**Computed values for point defects in crystals that contain molybdenum: maximum shift of a host atom, outward shift of the neighbours and defect formation energy**

The table covers 11 point defects in crystals that contain molybdenum. Its columns give the maximum shift of a host atom, outward shift of the neighbours and defect formation energy, as calculated with PET-MAD-S 1.6 in UPET 0.3.1.

| crystal | crystal structure | defect | max. shift of a host atom (Å) | mean outward shift of neighbours (Å) | defect formation energy (eV) |
|---|---|---|---|---|---|
| TaMoC2 | P-6m2 | Mo vacancy, cell of 35 atoms | 0.282 | 0.204 | 5.686 |
| ReMoTe2S2 | Imm2 | Te vacancy (next to 2 Mo and 1 Re), cell of 23 atoms | 0.110 | 0.079 | 2.014 |
| WMo7N8 | Pmm2 | N vacancy (site 4 of 4), cell of 31 atoms | 0.108 | -0.048 | 1.471 |
| WMoN2 | Pmm2 | Mo vacancy, cell of 31 atoms | 0.101 | 0.068 | -1.692 |
| InMo6As | Pm-3 | In vacancy, cell of 31 atoms | 0.096 | -0.096 | 1.963 |
| TaMo7N8 | P3m1 | N vacancy (site 4 of 4), cell of 31 atoms | 0.090 | -0.041 | 2.186 |
| Mo3B2 | P4/mbm | Mo vacancy (6-fold site), cell of 29 atoms | 0.052 | -0.032 | 2.030 |
| W4MoC5 | Cm | C vacancy (site 4 of 5), cell of 29 atoms | 0.046 | 0.029 | 2.180 |
| WMo8 | I4/mmm | Mo vacancy (next to 6 Mo and 2 W), cell of 26 atoms | 0.031 | -0.018 | 2.806 |
| Ti2NbMoN4 | P-3m1 | Mo-on-Nb antisite, cell of 32 atoms | 0.028 | -0.012 | 0.913 |
| WMoSi4 | P2 | W-on-Mo antisite (site 2 of 3), cell of 36 atoms | 0.006 | 0.001 | 0.593 |

Among these crystals, the outward shift of the neighbours is largest for the Mo vacancy in TaMoC2 and smallest for the In vacancy in InMo6As. The values are 0.204 Å and -0.096 Å. No clear link between the outward shift of the neighbours and the maximum shift of a host atom appears in these data.

The energies refer to neutral defects, with atoms exchanged with the pure elements.